Data set of crystals of the NiAs type: density, bulk modulus, lattice parameter c and Debye temperature

This table lists the density, bulk modulus, lattice parameter c and Debye temperature of 7 crystals of the NiAs type. All values were calculated with PET-OMat-S in UPET.

| crystal | density (g/cm³) | bulk modulus (GPa) | c (Å) | elastic Debye temperature (K) |
|---|---|---|---|---|
| CuSn | 7.798 | 66.1 | 5.12 | 233.7 |
| PdPb | 11.415 | 78.1 | 5.73 | 143.3 |
| ScS | 3.514 | 91.0 | 6.38 | 466.1 |
| ScSe | 4.887 | 81.6 | 6.52 | 348.4 |
| NbP | 6.386 | 173.3 | 6.76 | 526.6 |
| ZrS | 5.783 | 135.4 | 7.24 | 538.1 |
| AlRh | 7.584 | 162.0 | 7.91 | 405.3 |

Across the table, a higher Debye temperature tends to go with a higher bulk modulus. CuSn and PdPb are an example where the tendency fails: the Debye temperature of CuSn is higher (233.7 K against 143.3 K), and still its bulk modulus, 66.1 GPa, is lower than the 78.1 GPa found for PdPb. ZrS has the highest Debye temperature in the table, at 538.1 K. The lowest Debye temperature belongs to PdPb, at 143.3 K.